Point defects in crystals that contain silicon: change in volume per atom and distance to the site's neighbours

Below you'll find 13 point defects in crystals that contain silicon with their change in volume per atom and distance to the site's neighbours. These are calculated values. The method was PET-OMat-S, run in UPET.

```
crystal    crystal structure                                               defect  change in volume (%)  mean distance to neighbours (Å)
Si                       R-3      12.5% C, −1% biaxial strain in the (0001) plane                −7.442                             2.04
Si5Ge3                   R3m                            C-doped, cell of 48 atoms                −2.570                             2.08
Mg2SiO4               spinel                           Al-doped, cell of 56 atoms                −1.471                             1.97
MnCo2Si              Heusler                           Zn-doped, cell of 32 atoms                 0.409                             2.50
CoMoSi          half-Heusler                                             12.5% Al                 0.684                             2.45
Si3Ge3Sn2               P3m1                                             8.33% As                 0.854                             2.57
ZnSiN2                  P3m1  11.1% In, −0.75% biaxial strain in the (0001) plane                 0.871                             2.15
PtSi                    Pnma                                             12.5% Ge                 1.254                             2.68
HfNiSi2               Pmn2_1                                             12.5% Pd                 1.356                             2.55
TaSiC2                  P3m1                           Sb-doped, cell of 36 atoms                 2.067                             2.14
SiSn                    Imm2    16.7% Bi, −1.2% biaxial strain in the (001) plane                 2.125                             2.83
HfSiC2                P6_3mc   6.25% As, +0.8% biaxial strain in the (0001) plane                 2.330                             2.46
SiGe2Sn                 P3m1                                               25% Bi                 2.556                             2.83
```

Crystals with a larger distance to the site's neighbours mostly have a larger change in volume per atom as well. It is a tendency, not a strict rule. Zn-doped MnCo2Si is one case that doesn't fit. Its distance to the site's neighbours of 2.50 Å is larger than the 2.14 Å of Sb-doped TaSiC2. Its change in volume per atom of 0.409 % is smaller than the 2.067 % of Sb-doped TaSiC2. Split the table by whether the crystals contain tin. The 3 that do average 2.74 Å in distance to the site's neighbours, the others 2.30 Å.